I calculated the densities of states near the Fermi level of 14 crystals that contain ruthenium with PW91, using FLEUR, and put the results in the table below. The structures were relaxed beforehand with PBE, not with the method used for these values. The average atomic mass is fixed by the formula, so it doesn't depend on the calculations.

```
crystal            structure  mean atomic mass (u)  DOS within 0.2 eV of the Fermi level (states/eV per atom)
Co2NiRu3              P4/mmm                 79.96                                                        1.5
NiPtRu2                 C2/m                113.98                                                        1.5
TaNbRhRu5               Pmm2                110.26                                                        1.1
RhRu2              CdI2 type                101.68                                                        1.1
PtRu2              CdI2 type                132.41                                                        1.1
IrRu2              CdI2 type                131.45                                                        1.0
Ir2Ru              CdI2 type                161.84                                                        0.9
RuBiO3                   R3c                 71.61                                                        0.7
NbRuCN                  P3m1                 55.00                                                        0.6
BaRuO3      cubic perovskite                 57.28                                                        0.5
Al4CoAgRu2              R-3m                 59.61                                                        0.4
CoRuSi4                 R-3m                 45.39                                                        0.3
TiRu               CsCl type                 74.47                                                        0.3
Ni2RuSi6               P-3m1                 43.00                                                        0.3
```

Taking only the 3 crystals that contain nickel, the average density of states near the Fermi level is 1.1 states/eV per atom. The remaining crystals average 0.7 states/eV per atom. Crystals with a higher mean atomic mass mostly have a higher density of states near the Fermi level as well, though not in every case. I'd point to Ir2Ru and Co2NiRu3 as one exception. The mean atomic mass is 161.84 u for Ir2Ru and 79.96 u for Co2NiRu3, while the density of states near the Fermi level is 0.9 states/eV per atom for Ir2Ru and 1.5 states/eV per atom for Co2NiRu3, so the density of states near the Fermi level of Ir2Ru is lower despite its higher mean atomic mass.